Crystals of space group P6/mmm: calculated bulk modulus, elastic constant C11 and volume per atom

For 13 crystals of space group P6/mmm, the bulk modulus, elastic constant C11 and volume per atom given below were obtained from PBEsol calculations performed in VASP 6.6.1.

| crystal | bulk modulus (GPa) | C11 (GPa) | volume per atom (Å³) |
|---|---|---|---|
| MgTi3B8 | 233.89 | 613 | 8.59 |
| Mg3TiB8 | 177.48 | 482 | 9.12 |
| HfTa3B8 | 305.77 | 621 | 9.20 |
| Hf3TiB8 | 263.99 | 635 | 9.43 |
| HfB2 | 266.05 | 627 | 9.73 |
| YCo3B2 | 225.35 | 414 | 10.51 |
| SrHfCu10 | 124.18 | 179 | 14.22 |
| Al2Mo | 162.49 | 254 | 14.88 |
| In2Ni3Sb | 123.14 | 191 | 16.76 |
| InNi | 118.81 | 205 | 16.78 |
| LaAl3Pd2 | 115.32 | 181 | 18.21 |
| Na2Tl | 16.28 | 29 | 27.59 |
| SrIn2 | 35.91 | 82 | 28.82 |

The data show a tendency for the elastic constant C11 to be higher in crystals whose bulk modulus is higher. HfTa3B8 and Hf3TiB8 depart from this tendency. HfTa3B8 has the higher bulk modulus (305.77 GPa against 263.99 GPa), yet its elastic constant C11 (621 GPa) is lower than that of Hf3TiB8 (635 GPa).

Hf3TiB8 has the highest elastic constant C11 in the table (635 GPa), and Na2Tl the lowest elastic constant C11 (29 GPa). A mean elastic constant C11 of 565 GPa is found for the 6 crystals that contain boron, against 160 GPa for the rest.